The table lists the shear modulus, bulk modulus and lattice parameter a of 15 crystals of space group Fm-3m that contain oxygen, as calculated at the MACE-MPA-0 level with MACE 0.3.16.

```
crystal    shear modulus (GPa)  bulk modulus (GPa)  a (Å)
CaLaBi2O6                 34.1              102.29  8.776
Ba2CaWO6                  60.4              107.53  8.522
K2TaBiO6                  86.1              120.83  8.310
Ba2LaNbO6                 35.4              122.43  8.776
Ba2InOsO6                 65.4              131.66  8.349
Ba2TiSnO6                 92.7              143.83  8.197
K2TaSbO6                 111.0              151.28  8.049
SrCaZr2O6                 84.5              159.22  8.357
Sr2HfGeO6                100.0              165.27  7.960
Cs2TaNbO6                106.4              166.24  8.328
NaYZr2O6                  73.3              166.71  8.279
KLaTi2O6                 105.6              181.92  7.849
CaTi2SnO6                 95.2              187.84  7.841
NaNdTa2O6                 62.3              204.09  8.030
NaScTa2O6                 61.3              207.15  7.966
```

The mean lattice parameter a is 7.962 Å for the 3 crystals that contain titanium and 8.309 Å for those that do not. A higher bulk modulus is, in most cases, accompanied by a smaller lattice parameter a. A departure from this tendency is seen for SrCaZr2O6 and K2TaBiO6. Although the bulk modulus of SrCaZr2O6 (159.22 GPa) is higher than that of K2TaBiO6 (120.83 GPa), its lattice parameter a is larger, at 8.357 Å against 8.310 Å.